Computed extinction coefficient at 193 nm, extinction coefficient at 589 nm and refractive index at 589 nm for a set of crystals that contain indium

In this example, 11 crystals that contain indium are compared. Their extinction coefficient at 193 nm, extinction coefficient at 589 nm and refractive index at 589 nm were calculated with r2SCAN (shifted to the HSE06 gap), using VASP 6.6.1.

| crystal | extinction coefficient at 193 nm | extinction coefficient at 589 nm | refractive index at 589 nm |
|---|---|---|---|
| AlGa4In3P8 (Pm) | 3.0 | 0.04 | 3.2 |
| AlGa4In3As8 (Pm) | 2.9 | 0.26 | 3.6 |
| In3Os (P4_2/mnm) | 2.8 | 1.01 | 4.4 |
| ZnIn2SnSb4 (I-42m) | 2.3 | 1.53 | 4.1 |
| InTe (I4/mcm) | 2.2 | 0.60 | 4.4 |
| In4Cu4Se7S (Imm2) | 2.0 | 0.51 | 3.1 |
| Ga4InAg3S8 (P4/m) | 1.9 | 0.55 | 2.6 |
| Sc2In2P3F3 (C2) | 1.6 | 0.33 | 3.4 |
| AlGa4In3N8 (Pm) | 1.1 | 0.05 | 2.5 |
| TaNbIn2O8 (P2) | 1.0 | 0.00 | 2.1 |
| MgZnGa2In2O8 (Pm) | 0.4 | 0.00 | 1.9 |

As a rule, crystals with a higher extinction coefficient at 589 nm are seen to have a higher refractive index at 589 nm as well, although there are exceptions. An exception to this tendency is formed by Ga4InAg3S8 and AlGa4In3As8. The extinction coefficient at 589 nm of Ga4InAg3S8 is higher (0.55 against 0.26), yet its refractive index at 589 nm (2.6) is lower than that of AlGa4In3As8 (3.6).

The series AlGa4In3N8 2.5, AlGa4In3P8 3.2, AlGa4In3As8 3.6 shows what happens when one element is moved down its group of the periodic table: the refractive index at 589 nm increases at every step. When the mean refractive index at 589 nm is taken separately, 2.8 is obtained for the 5 crystals that contain gallium and 3.6 for the others.